**Table: birefringence, Young's modulus, refractive index and effective hole mass for crystals that contain sulfur**

Here I collect 8 crystals that contain sulfur together with their birefringence, Young's modulus, refractive index and effective hole mass. All values come from my own PBEsol calculations in the unnamed code.

```
crystal,structure,"birefringence, extraordinary less ordinary index",Young's modulus (GPa),long-wavelength refractive index,hole mass (mₑ)
LiAlS2,I-42d,0.039,55.62,2.10,0.70
RbInS2,I4/mcm,0.307,35.99,2.22,0.72
Sr3SeS2,P-3m1,-0.004,80.57,2.25,0.51
Ba3SeS2,P-3m1,-0.003,62.75,2.27,0.54
Sr4TeS3,Pm-3m,0.000,74.11,2.29,0.41
LiBS2,I-42d,0.007,95.91,2.36,0.47
Sr4Te3S,Pm-3m,0.000,59.40,2.43,0.35
Al2TeS2,I4_1md,-0.060,48.51,2.44,1.71
```

At one end of the range in effective hole mass stands Al2TeS2 with 1.71 mₑ, at the other Sr4Te3S with 0.35 mₑ. As a rough rule, the higher the Young's modulus, the smaller the effective hole mass, with some exceptions.

I would point to Sr3SeS2 and Sr4Te3S as a case that goes against this. Although Sr3SeS2 has the higher Young's modulus (80.57 GPa, compared with 59.40 GPa), its effective hole mass (0.51 mₑ) is larger than that of Sr4Te3S (0.35 mₑ). The 3 crystals that contain strontium have a mean effective hole mass of 0.42 mₑ, the others one of 0.83 mₑ.